Using Quantum ESPRESSO with PBEsol, the band gaps were calculated for 9 crystals that contain arsenic, and the table below presents them side by side. Before these calculations, the crystal structures had been relaxed with a different method, namely LDA. Mean atomic mass is included for comparison, but it comes from the formula and not from the calculations.

```
crystal        structure  band gap (eV)  mean atomic mass (u)
Ga3AsP2            I-4m2           1.30                    58
In2SbAs              R3m           0.00                   107
FeAs2               Pnnm           0.24                    69
In6Sb5As            P3m1           0.00                   114
Ga3AsP2             Imm2           1.29                    58
Al3AsP2             Imm2           1.31                    36
In3As2P             Imm2           0.00                    88
In3AsP2             Imm2           0.32                    80
AlGaIn2Sb2As2       Pmm2           0.00                    90
```

Going down a group for one element while keeping the rest fixed, as in Al3AsP2 1.31 eV, Ga3AsP2 (Imm2) 1.29 eV, In3AsP2 0.32 eV, the band gap decreases steadily. The table suggests that the mean atomic mass runs against the band gap, so that a larger band gap generally goes along with a lower mean atomic mass. A counterexample is provided by In3AsP2, whose band gap of 0.32 eV is larger than the 0.24 eV of FeAs2, while its mean atomic mass (80 u) is nevertheless higher than the 69 u of FeAs2. If we separate out the 5 crystals that contain indium, their mean band gap is 0.06 eV, while the others average 1.04 eV.